**Crystals that contain oxygen: calculated effective electron mass and minimum direct gap**

We compute the effective electron mass and minimum direct gap of 6 crystals that contain oxygen with revPBE, using Elk, and collect the results in the table below. All calculations use structures that we first relax with PBEsol. We obtain the mean atomic mass from the chemical formula, not from the calculations.

```
crystal     structure  electron mass (mₑ)  minimum direct gap (eV)  mean atomic mass (u)
InCuO2           R-3m                 0.5                    0.796                    53
CsCaHfNbO6      F-43m                 0.5                    2.551                    54
AlCuO2           R-3m                 0.7                    2.603                    31
LaClO          P4/nmm                 0.8                    4.107                    63
TiSiO4           Cmmm                 0.9                    1.148                    23
LaIO           P4/nmm                 0.9                    3.294                    94
```

The minimum direct gap and the mean atomic mass follow a common trend: where the minimum direct gap is larger, the mean atomic mass is usually higher too. One exception is AlCuO2: its minimum direct gap is larger than that of InCuO2 (2.603 eV against 0.796 eV), yet its mean atomic mass is lower (31 u against 53 u). With 4.107 eV, LaClO reaches the largest minimum direct gap of the set. InCuO2 marks the other end with 0.796 eV.